This table collects HSE06 results for the band gaps of 12 crystals of three elements. I performed the calculations with VASP 6.6.1. All structures were relaxed with LDA prior to the calculations reported here. The column of mean atomic masses reflects only the composition given by each formula, not the calculations.

| crystal | band gap (eV) | mean atomic mass (u) |
|---|---|---|
| Cd2TeS (P3m1) | 0.98 | 96 |
| CeSeO (half-Heusler) | 2.04 | 78 |
| Li2CuBi (Heusler) | 0.00 | 72 |
| GaInP2 (P-4m2) | 2.01 | 62 |
| LaInO3 (P3m1) | 3.12 | 60 |
| BaZrO3 (cubic perovskite) | 4.75 | 55 |
| GaInN2 (P3m1) | 1.56 | 53 |
| ZrTi3O8 (Pm) | 4.67 | 30 |
| SiGeO4 (Cmmm) | 5.46 | 27 |
| Sc2AlN3 (Cmcm) | 1.43 | 26 |
| Si5GeN8 (Pm) | 5.75 | 23 |
| Li8SiO6 (P6_3cm) | 6.73 | 12 |

I observe a tendency for the band gap to decrease as the mean atomic mass increases, with some exceptions. Compare LaInO3 and Sc2AlN3. The mean atomic mass of LaInO3 is higher (60 u against 26 u), but its band gap is larger (3.12 eV against 1.43 eV), contrary to the tendency.